### Table of density of states near the Fermi level and defect formation energy for point defects in crystals that contain nitrogen

Below are 9 point defects in crystals that contain nitrogen. Their density of states near the Fermi level and defect formation energy were computed at the LDA level with CP2K.

\begin{tabular}{lrrrr}
\hline
crystal & crystal structure & defect & DOS within 0.4 eV of the Fermi level (states/eV per atom) & defect formation energy (eV) \\
\hline
Ti4CN3 & Pm-3m & Ti vacancy (next to 2 C and 4 N), cell of 31 atoms & 0.31 & 5.6 \\
TiMoN2 & P-3m1 & Ti vacancy, cell of 35 atoms & 0.45 & 5.0 \\
Ti5CN4 & C2/m & Ti vacancy (next to 6 N), cell of 29 atoms & 0.29 & 4.4 \\
ZrTiN & Pmn2\_1 & Ti vacancy, cell of 23 atoms & 0.63 & 4.2 \\
Ca6SiBiN2 & Fm-3m & Ca vacancy, cell of 39 atoms & 0.59 & 4.1 \\
Al3Ga3PN5 & P3m1 & Al interstitial, cell of 37 atoms & 0.10 & 3.3 \\
VMoN2 & P6\_3/mmc & Mo vacancy, cell of 31 atoms & 0.49 & 2.8 \\
Al2InPN2 & P3m1 & P-on-N antisite (next to 1 Al), cell of 24 atoms & 0.07 & 2.2 \\
Ti2CN & R-3m & N-on-C antisite, +1.5\% biaxial strain in the (0001) plane, cell of 28 atoms & 0.32 & -2.6 \\
\hline
\end{tabular}

Plotting the density of states near the Fermi level against the defect formation energy would give a scattered picture. In this table the two show no clear connection. Look at the column for the density of states near the Fermi level. Its largest entry, 0.63 states/eV per atom, is that of the Ti vacancy in ZrTiN. Its smallest entry, 0.07 states/eV per atom, is that of the P-on-N antisite in Al2InPN2. Two conventions apply. The defects are neutral. Their energies are for atoms exchanged with the pure elements.